Each of the 10 crystals of space group P2/m in the table was calculated with PBEsol using VASP, and the columns give their mean nearest-neighbour distance, Young's modulus and maximum zone-centre phonon frequency without LO shift.

| crystal | mean nearest-neighbour distance (Å) | Young's modulus (GPa) | max. phonon at Γ, no LO shift (cm⁻¹) |
|---|---|---|---|
| ScAl2InN4 | 2.108 | 360.7 | 657 |
| Y2ScInN4 | 2.329 | 275.3 | 573 |
| PtSnO4 | 2.010 | 233.4 | 754 |
| Mg4ZrSnO8 | 2.036 | 203.7 | 702 |
| AlGaCu2O4 | 1.873 | 186.9 | 729 |
| Sc2InBN4 | 1.758 | 151.9 | 1534 |
| Al2CuAg | 2.668 | 96.5 | 342 |
| Li2HfNiS4 | 2.375 | 81.8 | 419 |
| NaLaMg4Sb4 | 2.922 | 61.0 | 259 |
| ScInAg2S4 | 2.384 | 29.6 | 381 |

As a rule, though not always, a crystal with a higher maximum zone-centre phonon frequency without LO shift has a smaller mean nearest-neighbour distance. The trend does not hold for PtSnO4 and AlGaCu2O4. With 754 cm⁻¹, PtSnO4 has the higher maximum zone-centre phonon frequency without LO shift (against 729 cm⁻¹ for AlGaCu2O4), but its mean nearest-neighbour distance is larger: 2.010 Å against 1.873 Å. Averaged over the 3 crystals that contain nitrogen, the maximum zone-centre phonon frequency without LO shift is 921 cm⁻¹. For the remaining crystals the mean is 512 cm⁻¹.

Whether each of these crystals can be made is a question these calculations do not answer, and some of them exist only on paper.